Calculated outward shift of the neighbours and defect formation energy of point defects in crystals that contain silicon

Each row is one of 15 point defects in crystals that contain silicon, and the columns give its outward shift of the neighbours and defect formation energy as calculated with PET-OMat-S using UPET 0.3.1.

```
crystal      crystal structure                                                     defect  mean outward shift of neighbours (Å)  defect formation energy (eV)
Mg2SiSnN4                  I-4                               Si vacancy, cell of 39 atoms                                   0.4                          11.3
Si5GeN8                    I-4          Ge-on-Si antisite (site 2 of 2), cell of 28 atoms                                   0.1                           2.3
ZrSi2Ge3N8                R-3m                 N vacancy (next to 1 Si), cell of 27 atoms                                   0.1                           1.7
Ti5AlSiC3                  R3m                  C vacancy (site 1 of 3), cell of 39 atoms                                   0.1                           2.5
Ni3PdSi2Ge2                 Pm                 Si vacancy (6-fold site), cell of 31 atoms                                   0.0                           1.5
NbWSi4                    Cmmm  Si vacancy (next to 3 Nb, 5 Si and 2 W), cell of 35 atoms                                   0.0                           2.6
Hf5Si3                P6_3/mcm                Hf vacancy (15-fold site), cell of 31 atoms                                   0.0                           2.4
Mn3Si                    Fm-3m         Si-on-Mn antisite (next to 8 Mn), cell of 32 atoms                                   0.0                           1.2
CoNiSi4                 P4/mmm                        Co-on-Ni antisite, cell of 24 atoms                                   0.0                          -0.2
Ti3TaSi8                    Cm                 Si vacancy (site 1 of 6), cell of 23 atoms                                   0.0                           0.6
Co3NiSi8                  Pmmm                 Co vacancy (site 1 of 2), cell of 23 atoms                                  -0.1                           2.4
Si3Ge3N8                    Cc          Si-on-Ge antisite (site 1 of 3), cell of 28 atoms                                  -0.1                          -2.4
Si4Ge3Sn                    Cm                        Ge-on-Sn antisite, cell of 32 atoms                                  -0.1                          -0.4
CoNi3Si8                I4/mmm                 Ni vacancy (site 1 of 2), cell of 23 atoms                                  -0.1                           2.5
Si13Sn                     R3m               Si vacancy (site 12 of 13), cell of 41 atoms                                  -0.4                           3.6
```

The highest defect formation energy in the table belongs to the Si vacancy in Mg2SiSnN4 (11.3 eV), the lowest to the Si-on-Ge antisite in Si3Ge3N8 (-2.4 eV). Sorting by outward shift of the neighbours does not sort the crystals by defect formation energy in any clear way, so the two seem unrelated in this table. Averaged over the 3 crystals that contain tin, the defect formation energy is 4.8 eV. The remaining crystals average 1.4 eV. The defects are neutral, and their energies are for atoms exchanged with the pure elements.